Below are 15 tin-doped crystals with their distance to the site's neighbours, change in volume per atom and maximum gap near the Fermi level. All values come from HSE06 calculations run in the unnamed plane-wave code.

| crystal | crystal structure | defect | mean distance to neighbours (Å) | change in volume (%) | max. gap near the Fermi level (eV) |
|---|---|---|---|---|---|
| InGaZnO4 | R3m | Sn-doped, cell of 28 atoms | 2.22 | 3.9 | 1.8 |
| ZnS | zinc blende | Sn-doped, cell of 32 atoms | 2.72 | 3.6 | 1.9 |
| NbAlO4 | C2/m | Sn-doped, cell of 36 atoms | 2.03 | 3.3 | 3.9 |
| TiFe4Si3 | P4/mmm | Sn-doped, cell of 32 atoms | 2.46 | 2.7 | 1.1 |
| ZnO | wurtzite | Sn-doped, cell of 36 atoms | 2.19 | 2.7 | 1.6 |
| SiC | R3m | Sn-doped, cell of 40 atoms | 2.07 | 2.4 | 2.7 |
| GaCd2AgTe4 | I-42m | Sn-doped, cell of 32 atoms | 2.91 | 2.1 | 0.8 |
| MgTe | wurtzite | Sn-doped, cell of 48 atoms | 3.07 | 1.2 | 2.2 |
| CdS | wurtzite | Sn-doped, cell of 48 atoms | 2.76 | 1.2 | 1.2 |
| Sr3SiO | Imma | Sn-doped, cell of 40 atoms | 3.62 | 0.9 | 0.5 |
| ZrO2 | P2_1/c | Sn-doped, cell of 24 atoms | 2.16 | 0.1 | 5.1 |
| SrCaSb | I4/mmm | Sn-doped, cell of 30 atoms | 3.40 | 0.1 | 0.5 |
| InSb | wurtzite | Sn-doped, cell of 36 atoms | 2.79 | 0.0 | 0.2 |
| PbTiO3 | P2_1/m | Sn-doped, cell of 30 atoms | 2.42 | −1.1 | 3.5 |
| Pb3O4 | Pbam | Sn-doped, cell of 28 atoms | 2.10 | −1.5 | 2.0 |

The maximum gap near the Fermi level mostly runs against the distance to the site's neighbours. A crystal whose distance to the site's neighbours is larger usually has a smaller maximum gap near the Fermi level. The tendency does not hold for Sn-doped MgTe and Sn-doped TiFe4Si3. With a distance to the site's neighbours of 3.07 Å against 2.46 Å, Sn-doped MgTe still has a maximum gap near the Fermi level of 2.2 eV, which is larger than the 1.1 eV of Sn-doped TiFe4Si3.

At the two ends of the maximum gap near the Fermi level range are Sn-doped ZrO2, with 5.1 eV, and Sn-doped InSb, with 0.2 eV. With a distance to the site's neighbours of 2.19 Å for Sn-doped ZnO and 2.16 Å for Sn-doped ZrO2, the two are close in distance to the site's neighbours, yet their maximum gaps near the Fermi level differ clearly: 1.6 eV against 5.1 eV.